## Table of mean nearest-neighbour distance and formation energy for crystals of space group P4/mmm

Listed below are the mean nearest-neighbour distance and formation energy of 12 crystals of space group P4/mmm. All values were calculated with PBE using CP2K 2026.2.

```
crystal,mean nearest-neighbour distance (Å),formation energy (eV/atom)
Al2RhRu,2.5892,-0.873
Cs2InAuI6,3.2229,-0.978
BaTaNO2,2.2331,-2.387
Sc2PBr,2.9067,-0.927
TiNbC2,2.2012,-0.774
ZrNbO4,2.1822,-2.804
SnPbTeSe,3.1734,-0.386
Cs2SnPbBr6,3.2267,-1.383
Lu2YScO6,2.2609,-2.557
Sr2NbBiO6,2.2562,-2.236
BaSrF4,2.6117,-3.892
CsGaRu2O6,1.9891,-1.050
```

For these crystals, the formation energy shows no clear dependence on the mean nearest-neighbour distance. The highest formation energy in the table is found for SnPbTeSe (-0.386 eV/atom), the lowest for BaSrF4 (-3.892 eV/atom). For Al2RhRu and BaSrF4, the mean nearest-neighbour distance is almost the same (2.5892 Å, 2.6117 Å), whereas the formation energy is clearly different (-0.873 eV/atom, -3.892 eV/atom).